Here we collect 10 point defects in crystals that contain mercury and list their density of states near the Fermi level, maximum shift of a host atom, defect formation energy and outward shift of the neighbours. All values were calculated with r2SCAN, using VASP 6.6.1.

| crystal | crystal structure | defect | DOS within 0.4 eV of the Fermi level (states/eV per atom) | max. shift of a host atom (Å) | defect formation energy (eV) | mean outward shift of neighbours (Å) |
|---|---|---|---|---|---|---|
| Na2Li4HgPb | P4/mmm | Na-on-Pb antisite, cell of 32 atoms | 0.37 | 0.237 | 1.8 | 0.229 |
| MgHg2N2 | P-3m1 | Hg vacancy, cell of 34 atoms | 0.44 | 0.187 | 0.9 | 0.182 |
| BaHg | CsCl type | Hg vacancy, cell of 31 atoms | 0.80 | 0.036 | 1.3 | 0.036 |
| Ba2CuHgO4 | P4/mmm | Hg-on-Ba antisite, cell of 32 atoms | 0.12 | 0.054 | 6.6 | −0.002 |
| LiHg | CsCl type | Hg vacancy, cell of 31 atoms | 0.31 | 0.066 | 0.1 | −0.032 |
| HgPd | P4/mmm | Pd-on-Hg antisite, cell of 32 atoms | 0.28 | 0.117 | −0.5 | −0.033 |
| YHg | CsCl type | Hg vacancy, cell of 31 atoms | 0.81 | 0.073 | 0.5 | −0.037 |
| KHg2 | Imma | K vacancy, cell of 23 atoms | 0.45 | 0.131 | 1.3 | −0.043 |
| Mg5Hg3 | P6_3/mcm | Hg-on-Mg antisite (5-fold site), cell of 32 atoms | 0.28 | 0.141 | 1.0 | −0.048 |
| LaTlHg2 | Heusler | Tl vacancy, cell of 31 atoms | 0.45 | 0.298 | 0.8 | −0.298 |

The highest density of states near the Fermi level in the table belongs to the Hg vacancy in YHg, at 0.81 states/eV per atom, and the lowest to the Hg-on-Ba antisite in Ba2CuHgO4, at 0.12 states/eV per atom. Sorting the table by defect formation energy does not put the density of states near the Fermi level in any recognisable order. We consider only neutral defects, with energies given for exchange of atoms with the pure elements.